### Mean nearest-neighbour distance and density of states near the Fermi level of films that contain aluminium

The table lists the mean nearest-neighbour distance and density of states near the Fermi level of 16 films that contain aluminium. All values were calculated with LDA in CP2K.

```json
[
  {"crystal": "Ti5Al2Si3(010)", "crystal structure": "–", "film": "9 Å, Al at the surface", "mean nearest-neighbour distance (Å)": 2.46, "DOS within 0.2 eV of the Fermi level (states/eV per atom)": 0.8},
  {"crystal": "TiAl2Cu(100)", "crystal structure": "Pmn2_1", "film": "6.2 Å", "mean nearest-neighbour distance (Å)": 2.53, "DOS within 0.2 eV of the Fermi level (states/eV per atom)": 0.6},
  {"crystal": "AlNi(11-20)", "crystal structure": "R-3m", "film": "5.4 Å", "mean nearest-neighbour distance (Å)": 2.37, "DOS within 0.2 eV of the Fermi level (states/eV per atom)": 0.6},
  {"crystal": "Al2Ni3Cu(110)", "crystal structure": "–", "film": "12 Å, Cu at the surface", "mean nearest-neighbour distance (Å)": 2.38, "DOS within 0.2 eV of the Fermi level (states/eV per atom)": 0.5},
  {"crystal": "AlNi3CuSn(001)", "crystal structure": "–", "film": "13 Å, Al at the surface", "mean nearest-neighbour distance (Å)": 2.40, "DOS within 0.2 eV of the Fermi level (states/eV per atom)": 0.6},
  {"crystal": "AlGa2As3(001)", "crystal structure": "–", "film": "8 Å, Ga at the surface", "mean nearest-neighbour distance (Å)": 2.58, "DOS within 0.2 eV of the Fermi level (states/eV per atom)": 0.5},
  {"crystal": "AlNi3Si2(001)", "crystal structure": "–", "film": "8 Å, Al at the surface", "mean nearest-neighbour distance (Å)": 2.24, "DOS within 0.2 eV of the Fermi level (states/eV per atom)": 0.4},
  {"crystal": "Al5Co2(110)", "crystal structure": "–", "film": "10 Å, Co at the surface", "mean nearest-neighbour distance (Å)": 2.37, "DOS within 0.2 eV of the Fermi level (states/eV per atom)": 0.6},
  {"crystal": "Al3In2(001)", "crystal structure": "–", "film": "10 Å, In at the surface", "mean nearest-neighbour distance (Å)": 2.80, "DOS within 0.2 eV of the Fermi level (states/eV per atom)": 0.4},
  {"crystal": "AlCo(110)", "crystal structure": "CsCl type", "film": "12.0 Å", "mean nearest-neighbour distance (Å)": 2.38, "DOS within 0.2 eV of the Fermi level (states/eV per atom)": 0.5},
  {"crystal": "TiAl2(001)", "crystal structure": "I4_1/amd", "film": "17.9 Å", "mean nearest-neighbour distance (Å)": 2.68, "DOS within 0.2 eV of the Fermi level (states/eV per atom)": 0.4},
  {"crystal": "AlAs(001)", "crystal structure": "–", "film": "8 Å, Al at the surface", "mean nearest-neighbour distance (Å)": 2.56, "DOS within 0.2 eV of the Fermi level (states/eV per atom)": 0.6},
  {"crystal": "Al3B2N5(001)", "crystal structure": "–", "film": "10 Å, B at the surface", "mean nearest-neighbour distance (Å)": 1.76, "DOS within 0.2 eV of the Fermi level (states/eV per atom)": 0.1},
  {"crystal": "AlSb(110)", "crystal structure": "Cmcm", "film": "8.4 Å", "mean nearest-neighbour distance (Å)": 2.70, "DOS within 0.2 eV of the Fermi level (states/eV per atom)": 0.4},
  {"crystal": "Ti2AlMo(110)", "crystal structure": "Heusler", "film": "6.7 Å", "mean nearest-neighbour distance (Å)": 2.63, "DOS within 0.2 eV of the Fermi level (states/eV per atom)": 1.1},
  {"crystal": "AlCu(11-20)", "crystal structure": "R-3m", "film": "6.9 Å", "mean nearest-neighbour distance (Å)": 2.50, "DOS within 0.2 eV of the Fermi level (states/eV per atom)": 0.4}
]
```

The mean nearest-neighbour distance is largest for Al3In2(001), at 2.80 Å. It is smallest for Al3B2N5(001), at 1.76 Å. We see no clear link between the density of states near the Fermi level and the mean nearest-neighbour distance here.